Computed volume per atom and Debye temperature of crystals of three elements

All values in the following table come from MACE-MPA-0 calculations in MACE and give the volume per atom and Debye temperature of 11 crystals of three elements.

<table>
<tr><th>crystal</th><th>structure</th><th>volume per atom (Å³)</th><th>elastic Debye temperature (K)</th></tr>
<tr><td>Mg4Te3Se</td><td>P-4m2</td><td>32.29</td><td>203</td></tr>
<tr><td>Co3Ag3Sn2</td><td>Pmm2</td><td>16.25</td><td>239</td></tr>
<tr><td>KBiO3</td><td>R-3</td><td>18.08</td><td>248</td></tr>
<tr><td>In2CoNi</td><td>P4/mmm</td><td>15.44</td><td>302</td></tr>
<tr><td>TiTaRu2</td><td>Heusler</td><td>15.17</td><td>302</td></tr>
<tr><td>Si5Ge6Sn</td><td>Cm</td><td>22.76</td><td>340</td></tr>
<tr><td>TaMnP2</td><td>P-3m1</td><td>14.02</td><td>425</td></tr>
<tr><td>ZrNiSi2</td><td>P4/mmm</td><td>14.29</td><td>436</td></tr>
<tr><td>ZrGeO4</td><td>Pmc2_1</td><td>12.09</td><td>450</td></tr>
<tr><td>Ta3NbP4</td><td>C2</td><td>15.49</td><td>468</td></tr>
<tr><td>V6NiSi</td><td>Pm-3</td><td>12.64</td><td>488</td></tr>
</table>

Crystals with a larger volume per atom mostly have a lower Debye temperature, although the trend is not strict. The tendency does not hold for Ta3NbP4 and TaMnP2. Although the volume per atom of Ta3NbP4 is larger (15.49 Å³ against 14.02 Å³), its Debye temperature is higher than that of TaMnP2 (468 K against 425 K). Si5Ge6Sn and Co3Ag3Sn2 also go against the tendency. The volume per atom of Si5Ge6Sn is larger at 22.76 Å³, compared with 16.25 Å³ for Co3Ag3Sn2, but its Debye temperature is higher, 340 K against 239 K. Splitting the table helps here: the 3 crystals that contain silicon reach a mean Debye temperature of 421 K, and the remaining ones 330 K.